## A table of minimum direct gap, ionisation energy and electron affinity for films with (11-20) faces

Below are the minimum direct gap, ionisation energy and electron affinity of 12 films with (11-20) faces, obtained from PBE calculations in VASP.

```
crystal	crystal structure	film	minimum direct gap (eV)	ionisation energy (eV)	electron affinity (eV)
Cd4SeS3(11-20)	P3m1	6.4 Å	1.91	6.00	4.09
Zn2Cd2HgS5(11-20)	R3m	8.1 Å	1.52	5.95	4.43
HgSe(11-20)	wurtzite	4.4 Å	1.38	5.52	4.14
GaAlSb2(11-20)	R3m	4.4 Å	1.37	4.97	3.81
CdTe(11-20)	wurtzite	14.0 Å	1.29	5.35	4.06
Sn2TeSe(11-20)	R-3m	4.4 Å	1.20	4.77	3.68
CdSnTe3(11-20)	R3m	4.4 Å	1.18	5.04	3.95
Cs2PtC2(11-20)	P-3m1	5.8 Å	1.13	1.16	0.68
Ge(11-20)	P6_3/mmc	10.0 Å, H-capped	1.06	4.52	3.51
AlGaPN(11-20)	P3m1	10.6 Å	0.42	5.05	4.64
InAuTeSe(11-20)	R3m	6.8 Å	0.30	4.89	4.59
Li4CuAgSb2(11-20)	R3m	9.2 Å	0.29	3.50	3.22
```

Crystals with a larger electron affinity tend to have a higher ionisation energy as well. One departure from this trend concerns AlGaPN(11-20) and Cd4SeS3(11-20). Although the electron affinity of AlGaPN(11-20) is larger (4.64 eV versus 4.09 eV), its ionisation energy is lower (5.05 eV versus 6.00 eV). InAuTeSe(11-20) and CdTe(11-20) also break the trend: the electron affinity of InAuTeSe(11-20) is larger, at 4.59 eV compared with 4.06 eV, yet its ionisation energy is lower, at 4.89 eV compared with 5.35 eV. Among these crystals, the electron affinity is largest for AlGaPN(11-20) (4.64 eV) and smallest for Cs2PtC2(11-20) (0.68 eV).